The table below holds the volume per atom, effective electron mass, minimum direct gap and maximum zone-centre phonon frequency without LO shift for 14 crystals that contain strontium. All values are computed with PBE in Quantum ESPRESSO 7.5.

```
crystal	structure	volume per atom (Å³)	electron mass (mₑ)	minimum direct gap (eV)	max. phonon at Γ, no LO shift (cm⁻¹)
BaSrCl4	P4/mmm	31.4	0.5	5.1	195.56
SrF2	fluorite	16.7	0.5	6.9	270.70
BaSrO2	P4/mmm	19.9	0.5	2.3	278.12
SrLi3InTe4	P-43m	34.5	0.3	0.9	333.60
SrF2	Pnma	15.4	0.5	7.0	352.81
SrZrO3	cubic perovskite	14.5	0.5	3.6	538.10
SrTiO3	P4mm	12.2	0.6	2.4	547.03
Ba2SrTi3O9	Pmm2	13.1	0.6	2.4	711.84
SrCaZr2O6	P4/mmm	14.3	0.5	3.6	775.90
SrTiO3	Imma	12.2	0.6	1.9	791.64
SrTiO3	I4/mcm	12.2	0.6	1.9	791.79
Sr2ZrHfO6	I4/m	14.1	0.7	3.9	793.02
Sr2TaGaO6	I4/m	12.6	1.4	4.1	810.26
KSrCO3F	P-6m2	16.6	0.6	4.1	1403.22
```

Most crystals with a larger effective electron mass also come out with a higher maximum zone-centre phonon frequency without LO shift. This does not hold for BaSrCl4 and SrLi3InTe4: BaSrCl4 has the larger effective electron mass of the two, 0.5 mₑ against 0.3 mₑ, and still the lower maximum zone-centre phonon frequency without LO shift, 195.56 cm⁻¹ against 333.60 cm⁻¹.

The tendency likewise fails for SrTiO3 (P4mm) against SrCaZr2O6. The effective electron mass is larger for SrTiO3 (P4mm) (0.6 mₑ) than for SrCaZr2O6 (0.5 mₑ), while the maximum zone-centre phonon frequency without LO shift is lower for SrTiO3 (P4mm) (547.03 cm⁻¹) than for SrCaZr2O6 (775.90 cm⁻¹). I split the table into the 10 crystals that contain oxygen and the others. The mean maximum zone-centre phonon frequency without LO shift is 744.09 cm⁻¹ for the first group and 288.17 cm⁻¹ for the second.